For this report, the effective electron mass and band gap of 10 crystals of three elements were calculated with PW91 using GPAW, and the results are collected in the following table. The geometries were not relaxed as part of these calculations, but had been relaxed beforehand with LDA. The mean atomic mass in the table is not a result of the calculations, since it follows directly from the chemical formula.

```
crystal          electron mass (mₑ)  band gap (eV)  mean atomic mass (u)
LaYO3 (P3m1)                    1.0           4.13                  55.2
LaScO3 (P3m1)                   1.1           3.64                  46.4
Si4GeSn5 (Imm2)                 0.1           0.43                  77.9
Zn6TeSe5 (R3)                   0.1           1.34                  76.2
Ge2SiN4 (Pm)                    0.3           3.20                  32.8
K3NaS2 (Fd-3m)                  0.3           1.95                  34.1
LaAlO3 (P3m1)                   0.4           2.62                  42.8
LaInO3 (P3m1)                   0.3           1.73                  60.3
Sr2CaF6 (P-3m1)                 0.5           7.29                  36.6
MgZnSe2 (R3m)                   0.1           1.78                  61.9
```

If the table is split into the 4 crystals that contain lanthanum and the others, the mean effective electron mass is 0.7 mₑ for the first group and 0.2 mₑ for the second. In most cases, the crystals with a larger band gap are also the ones whose effective electron mass is larger, so the two properties tend to rise together. One exception can be seen when comparing Sr2CaF6 with LaScO3. Although Sr2CaF6 has the larger band gap (7.29 eV against 3.64 eV), its effective electron mass of 0.5 mₑ is smaller than that of LaScO3, which is 1.1 mₑ.